The following table holds calculated elastic constant C12 and lattice parameter a for 16 crystals of space group I-42d. We run all calculations with PET-OMat-S in UPET.

<table>
<tr><th>crystal</th><th>C12 (GPa)</th><th>a (Å)</th></tr>
<tr><td>CdSnSb2</td><td>33.3</td><td>6.66</td></tr>
<tr><td>NaGaS2</td><td>26.5</td><td>6.32</td></tr>
<tr><td>GeSe2</td><td>-1.3</td><td>6.14</td></tr>
<tr><td>CdPbP2</td><td>39.4</td><td>6.07</td></tr>
<tr><td>LiInSe2</td><td>23.3</td><td>6.05</td></tr>
<tr><td>CdSnP2</td><td>41.0</td><td>5.98</td></tr>
<tr><td>MgSiAs2</td><td>41.7</td><td>5.95</td></tr>
<tr><td>InCuSe2</td><td>45.4</td><td>5.86</td></tr>
<tr><td>KNiO2</td><td>40.8</td><td>5.75</td></tr>
<tr><td>ZnSiAs2</td><td>44.8</td><td>5.67</td></tr>
<tr><td>LiAlS2</td><td>28.9</td><td>5.59</td></tr>
<tr><td>ZnGeP2</td><td>53.0</td><td>5.50</td></tr>
<tr><td>BeGeAs2</td><td>45.1</td><td>5.44</td></tr>
<tr><td>GaCuS2</td><td>61.4</td><td>5.37</td></tr>
<tr><td>CuSiP2</td><td>96.3</td><td>5.32</td></tr>
<tr><td>AgPN2</td><td>96.0</td><td>4.91</td></tr>
</table>

The table shows a tendency for lattice parameter a to fall where elastic constant C12 rises. One departure is seen for CdSnP2, whose elastic constant C12 of 41.0 GPa is higher than the 28.9 GPa of LiAlS2, while its lattice parameter a of 5.98 Å is larger than the 5.59 Å of LiAlS2. Of all crystals in the table, CuSiP2 has the highest elastic constant C12 (96.3 GPa) and GeSe2 the lowest (-1.3 GPa). Averaging the elastic constant C12 gives 65.1 GPa over the 5 crystals that contain phosphorus and 35.4 GPa over the others.